# Point defects in crystals that contain tellurium: substitution energy and density of states near the Fermi level

The substitution energy and density of states near the Fermi level were calculated for 11 point defects in crystals that contain tellurium. The method is PBE+D3(BJ). The program is GPAW 26.7.0.

| crystal | crystal structure | defect | substitution energy (eV) | DOS within 0.4 eV of the Fermi level (states/eV per atom) |
|---|---|---|---|---|
| Y2Te5 | Cmcm | P-doped, cell of 28 atoms | 1.631 | 0.27 |
| ScVTe2Se2 | P-6m2 | P-doped, cell of 24 atoms | 0.966 | 0.62 |
| GaTe | P6_3/mmc | Sn-doped, cell of 32 atoms | 0.956 | 0.10 |
| In2Te3 | R-3m | Bi-doped, cell of 35 atoms | 0.774 | 0.36 |
| PdPtTe2 | R3m | P-doped, cell of 28 atoms | 0.708 | 0.48 |
| Pt3Te2Se4 | P3m1 | I-doped, cell of 36 atoms | 0.594 | 0.34 |
| Hf2TeSe3 | P3m1 | I-doped, cell of 24 atoms | 0.307 | 0.25 |
| ReMoTeS3 | P3m1 | Bi-doped, cell of 24 atoms | 0.133 | 0.30 |
| Sn2TeSeS2 | P3m1 | Sb-doped, −0.75% biaxial strain in the (0001) plane, cell of 24 atoms | 0.112 | 0.27 |
| TiTe2 | CdI2 type | I-doped, cell of 27 atoms | −0.371 | 0.52 |
| Zr2Te2SeS | P3m1 | Br-doped, cell of 24 atoms | −1.294 | 0.49 |

The largest value of the density of states near the Fermi level is 0.62 states/eV per atom, for P-doped ScVTe2Se2. The smallest is 0.10 states/eV per atom, for Sn-doped GaTe. The density of states near the Fermi level varies without a clear pattern as the substitution energy changes. P-doped ScVTe2Se2 and Sn-doped GaTe have nearly the same substitution energy, 0.966 eV and 0.956 eV. Their density of states near the Fermi level differs clearly: 0.62 states/eV per atom against 0.10 states/eV per atom. The defects are neutral. Their energies are for atoms exchanged with the pure elements.